Below are 10 point defects in crystals that contain tellurium. Their maximum atomic spin moment and maximum gap near the Fermi level come from HSE06+D3(BJ) calculations carried out in VASP. The geometries come from an earlier relaxation with PBEsol.

```
crystal,crystal structure,defect,max. spin moment of an atom (μB),max. gap near the Fermi level (eV)
Mg4TeSe3,P-43m,"Cl-doped, cell of 32 atoms",0.014,2.216
Ga2In2TeSe3,–,"8.33% As, sheet",0.151,1.617
ZnCdTe2,P-4m2,"Cd vacancy, cell of 31 atoms",0.181,1.477
MgCdTe2,R3m,"Ga-doped, +0.75% biaxial strain in the (0001) plane, cell of 28 atoms",0.163,1.471
MgZnTe2,P-4m2,6.25% Sb,0.276,1.394
InTe,–,"In vacancy, sheet, cell of 35 atoms",0.079,1.219
K4SnTe4,P-43m,"Sn vacancy, cell of 35 atoms",0.439,0.998
LaMg2Te3F,P-6m2,"F vacancy, +1.6% biaxial strain in the (0001) plane, cell of 27 atoms",0.110,0.927
Ba2GeTe2Se2,P2_1/m,"Bi-doped, cell of 28 atoms",0.462,0.786
AlCuTe2,P3m1,5.56% Cl,0.059,0.536
```

Of all entries, Cl-doped Mg4TeSe3 has the largest maximum gap near the Fermi level (2.216 eV) and AlCuTe2 with 5.56% Cl has the smallest (0.536 eV). Knowing the maximum gap near the Fermi level of a crystal in this table says little about its maximum atomic spin moment.